### Crystals that contain silicon: calculated volume per atom, formation energy, Debye temperature and elastic constant C11

For 8 crystals that contain silicon I computed volume per atom, formation energy, Debye temperature and elastic constant C11 at the PET-OMAD-S level in UPET 0.3.1. The table gives the values.

```
crystal    structure  volume per atom (Å³)  formation energy (eV/atom)  elastic Debye temperature (K)  C11 (GPa)
Ir3Si2         P-3m1                  14.0                       −0.64                         350.08        394
AlAgSiSe4        I-4                  23.7                       −0.51                         235.99         52
GaCuSiSe4        I-4                  22.6                       −0.44                         270.49         67
HfTi2SiC4       P3m1                  12.9                       −0.12                         389.74        240
Si5Ge          I-4m2                  20.4                        0.00                         497.11        156
SiGe            R-3m                  21.2                        0.01                         406.13        145
Si5GeSnC5         R3                  12.6                        0.08                         730.27        335
Si7GeSn2         R3m                  22.9                        0.10                         361.54        123
```

The volume per atom and the Debye temperature tend to move in opposite directions: a larger volume per atom usually comes with a lower Debye temperature. An exception is Si5Ge: its volume per atom (20.4 Å³) is larger than that of HfTi2SiC4 (12.9 Å³), yet its Debye temperature (497.11 K) is higher than that of HfTi2SiC4 (389.74 K). Likewise, SiGe does not follow the tendency when compared with Ir3Si2. With 21.2 Å³ it has the larger volume per atom (against 14.0 Å³ for Ir3Si2), while its Debye temperature is higher than that of Ir3Si2, at 406.13 K versus 350.08 K. I separated the 4 crystals that contain germanium from the rest. Their mean Debye temperature is 498.76 K, that of the rest 311.57 K.